Here are 10 crystals of space group Pmmm that contain platinum with their Young's modulus, transverse speed of sound and bulk modulus. None of these numbers were measured. They come from EAM calculations run in LAMMPS.

```
crystal     Young's modulus (GPa)  transverse speed of sound (km/s)  bulk modulus (GPa)
Fe5Co6Pt                   196.99                              2.70              206.01
Co3Ni7PdPt                 176.72                              2.49              180.82
Fe2CoNi4Pt                 160.87                              2.33              173.14
Fe5Ni4Pt                   132.30                              2.19              148.70
CoNiPdPt                   162.98                              2.10              209.51
CoCuPdPt                   156.66                              2.05              198.53
Fe3Ni5Pt4                  148.25                              1.94              192.95
FePt2Mo                    161.74                              1.93              218.16
FeCo2Pt                    131.10                              1.92              179.11
Fe2CoPt                    112.14                              1.78              169.62
```

There is a clear trend. A higher Young's modulus tends to come with a higher transverse speed of sound. A few crystals may break it. Not every crystal fits. FePt2Mo has a higher Young's modulus than Fe5Ni4Pt, 161.74 GPa against 132.30 GPa. Yet its transverse speed of sound is lower, 1.93 km/s against 2.19 km/s.